Maximum atomic spin moment and gap between filled and empty levels of point defects in crystals that contain lithium

I calculated the maximum atomic spin moment and gap between filled and empty levels of 12 point defects in crystals that contain lithium with PBEsol, using GPAW 26.7.0, and collected the results in the table below.

```
crystal     crystal structure                                                                    defect  max. spin moment of an atom (μB)  gap between filled and empty levels (eV)
LiC                      Immm                                                Al-doped, cell of 32 atoms                              0.05                                      0.04
NaLi2H3                 P-3m1                                                Ca-doped, cell of 54 atoms                              0.12                                      0.00
Li2S             antifluorite                                                Cd-doped, cell of 48 atoms                              0.15                                      0.15
LiCl                     R-3m  Cu interstitial, +1% biaxial strain in the (111) plane, cell of 33 atoms                              0.18                                      0.21
SrLi4Se2I2             P4/mmm                                                 S-doped, cell of 36 atoms                              0.21                                      0.00
Li3BS3                   Pnma                                                Si-doped, cell of 28 atoms                              0.22                                      0.82
Li3SbS3                   R-3                                                Si-doped, cell of 28 atoms                              0.24                                      0.58
LiAgCl2                   R3m                                                Te-doped, cell of 28 atoms                              0.28                                      0.00
Li2VCuS4                P-42m                                                Mo-doped, cell of 32 atoms                              0.51                                      0.03
LiBiCl6                   R-3                                                Ni-doped, cell of 32 atoms                              0.81                                      0.00
LiHS                   Pmc2_1                                                                  12.5% Mn                              3.54                                      0.37
CsLi2Cl3                 Cmcm                                                Mn-doped, cell of 24 atoms                              3.60                                      0.60
```

Of the crystals in the table, 5 contain sulfur. Their mean gap between filled and empty levels is 0.39 eV, while the others average 0.12 eV. Across this table, the gap between filled and empty levels shows no clear dependence on the maximum atomic spin moment.